### Calculated density, mean nearest-neighbour distance and density of states near the Fermi level of crystals that contain tantalum

The density, mean nearest-neighbour distance and density of states near the Fermi level of 11 crystals that contain tantalum were calculated with the unnamed code at the r2SCAN level and are collected in the table.

\begin{tabular}{lrrr}
\hline
crystal & density (g/cm³) & mean nearest-neighbour distance (Å) & DOS within 0.2 eV of the Fermi level (states/eV per atom) \\
\hline
Ta2Nb4C3 (C2/m) & 10.1 & 2.191 & 0.264 \\
TaNbW2 (Heusler) & 15.9 & 2.794 & 0.712 \\
TaWMoC3 (P3m1) & 12.9 & 2.184 & 0.419 \\
TiTaNbC3 (I4mm) & 9.1 & 2.173 & 0.315 \\
TaVGe (I4/mmm) & 10.4 & 2.555 & 0.757 \\
Ta4NbC5 (P-6m2) & 12.6 & 2.265 & 0.772 \\
TaSiGe (P4/nmm) & 10.2 & 2.696 & 0.260 \\
Ta2NbRuN4 (Pmm2) & 11.9 & 2.129 & 0.414 \\
TiTa2NbC4 (I-4m2) & 10.5 & 2.205 & 0.305 \\
TaWMo2N4 (Pmm2) & 12.4 & 2.169 & 0.465 \\
TaC (zinc blende) & 11.5 & 2.084 & 0.320 \\
\hline
\end{tabular}

Knowing the density of states near the Fermi level of a crystal here says little about its mean nearest-neighbour distance. TaNbW2 has the largest mean nearest-neighbour distance in the table (2.794 Å), and TaC the smallest mean nearest-neighbour distance (2.084 Å).